# Crystals of three elements: effective hole mass, effective electron mass and band gap

Unnamed-code calculations with HISS gave the effective hole mass, effective electron mass and band gap of the 9 crystals of three elements in the table. Before the property calculations, each structure was relaxed with HSE06.

| crystal | structure | hole mass (mₑ) | electron mass (mₑ) | band gap (eV) |
|---|---|---|---|---|
| MgHgTe2 | I-42d | 0.3 | 0.136 | 1.90 |
| Ba2HfSe4 | I4/mmm | 0.7 | 0.247 | 1.47 |
| Sr2MgSb2 | Cmc2_1 | 0.5 | 0.296 | 1.62 |
| LuAlO3 | cubic perovskite | 0.7 | 0.444 | 5.50 |
| SrB2C2 | I4/mcm | 0.5 | 0.702 | 1.14 |
| Ba3MoO6 | C2/m | 1.7 | 0.801 | 3.98 |
| MgTiO3 | R3c | 2.2 | 1.668 | 5.97 |
| MnWO4 | P2/c | 1.0 | 2.099 | 3.79 |
| MgWO4 | P2/c | 2.3 | 2.208 | 5.72 |

No crystal in the table exceeds MgWO4 in effective hole mass (2.3 mₑ), and none falls below MgHgTe2 (0.3 mₑ). In this table, a larger effective hole mass usually comes with a larger effective electron mass. An exception: Ba2HfSe4 has a larger effective hole mass than SrB2C2 (0.7 mₑ against 0.5 mₑ), yet its effective electron mass is smaller (0.247 mₑ against 0.702 mₑ). If the table is split, the 5 crystals that contain oxygen come to a mean effective hole mass of 1.6 mₑ, the rest to 0.5 mₑ.